Table below has 21 crystals that contain palladium. Columns: density and volume per atom. All values calculated with SevenNet-l3i5 in SevenNet 0.13.0. Some of these crystals exist only on paper. Whether all of them can be made is not shown by these calculations.

| crystal | structure | density (g/cm³) | volume per atom (Å³) |
|---|---|---|---|
| PdPt5 | P-6m2 | 19.0 | 15.73 |
| AuPd | Imm2 | 15.1 | 16.72 |
| FePd2Pt | Pmmm | 13.1 | 14.64 |
| Co2PdPt | P4mm | 12.8 | 13.59 |
| TlPd6BBi | P-6 | 12.0 | 16.36 |
| PdBi | Cmc2_1 | 11.9 | 22.00 |
| InPd6BBi | P-6 | 11.1 | 16.11 |
| NiPd2RuGe2 | P-6m2 | 10.2 | 14.04 |
| FeNiPd2 | P2/m | 9.9 | 13.67 |
| FePd3B2 | Fmm2 | 9.7 | 11.37 |
| PdSn | Pnma | 9.4 | 19.95 |
| MnFeNiPd | Pmmm | 9.0 | 12.69 |
| Cd7Pd3 | Im-3m | 8.4 | 21.78 |
| PdSe | rock salt | 8.1 | 18.91 |
| Ni2PdIrSi4 | Pm | 8.1 | 13.52 |
| Co2NiPdP2 | P-62m | 8.0 | 11.89 |
| PdSn4 | Ccce | 7.8 | 24.82 |
| YAlPd | P-62m | 6.1 | 20.17 |
| Co3PdSi8 | Cmmm | 5.2 | 13.52 |
| PdS2 | I4_1/amd | 4.3 | 21.77 |
| Mg7Pd3 | Im-3m | 4.0 | 20.16 |

Largest value of volume per atom is for PdSn4 (24.82 Å³). Smallest is for FePd3B2 (11.37 Å³). Checked density against volume per atom. No clear relation in this set.

For density we take the mean atomic mass and divide it by the volume per atom. In u and Å³, the factor 1.6605 converts this to g/cm³. Density is almost equal for TlPd6BBi and PdBi, at 12.0 g/cm³ and 11.9 g/cm³. But volume per atom is 16.36 Å³ for TlPd6BBi and 22.00 Å³ for PdBi. 5 crystals contain nickel. Their mean volume per atom is 13.16 Å³. The others average 17.98 Å³.